### Crystals of four elements: mean nearest-neighbour distance and formation energy

Calculation setup: PBEsol, code VASP. The table gives mean nearest-neighbour distance and formation energy for 18 crystals of four elements. The mean atomic mass is not a calculated result. It follows directly from the formula.

| crystal | mean atomic mass (u) | mean nearest-neighbour distance (Å) | formation energy (eV/atom) |
|---|---|---|---|
| Zr3TiPd4Sn4 (P-43m) | 101.8 | 2.701 | -0.7799 |
| Mg4ZnHgAs4 (P3m1) | 66.3 | 2.668 | -0.4036 |
| Al2In4As3P3 (Cm) | 69.2 | 2.493 | -0.2844 |
| AlGa2In2As5 (P1) | 77.1 | 2.490 | -0.2839 |
| Fe3Ni7PdPt (Pmmm) | 73.3 | 2.473 | -0.0624 |
| Mg3Sn2As2O2 (I4/mmm) | 54.7 | 2.443 | -0.9355 |
| ZnCdHg2S4 (Pm) | 88.4 | 2.432 | -0.4272 |
| Zn4SnSe2S3 (R3m) | 63.4 | 2.397 | -0.5955 |
| Mn2GaCo4Si (R-3m) | 55.4 | 2.384 | -0.3822 |
| Be4PbSe4S (Imm2) | 59.1 | 2.269 | -0.6414 |
| La2ZnPbO6 (P4/mmm) | 64.6 | 2.154 | -2.0944 |
| Nb3V2CN4 (Amm2) | 44.9 | 2.141 | -1.1009 |
| InFeBi2O6 (R3) | 68.5 | 2.092 | -1.3461 |
| Mn6InSnC2 (P4/mmm) | 58.7 | 2.084 | -0.0845 |
| HfTaNb2O8 (Pmmm) | 56.1 | 2.032 | -2.8608 |
| TiRuSb2O6 (C2/m) | 48.8 | 1.992 | -1.4344 |
| SrFeAgO3 (P2/m) | 49.9 | 1.982 | -1.4947 |
| TiMn2MoO7 (Cm) | 33.2 | 1.851 | -2.1061 |

In most cases, the crystal with the higher mean atomic mass also has the larger mean nearest-neighbour distance. InFeBi2O6 and Mg3Sn2As2O2 do not fit the tendency. The mean atomic mass of InFeBi2O6 is higher (68.5 u against 54.7 u), while its mean nearest-neighbour distance is smaller (2.092 Å against 2.443 Å). Of all entries, Zr3TiPd4Sn4 has the largest mean nearest-neighbour distance, at 2.701 Å. TiMn2MoO7 has the smallest, at 1.851 Å. Calculations of this kind don't show whether all of these crystals can be made. Some of them exist only on paper.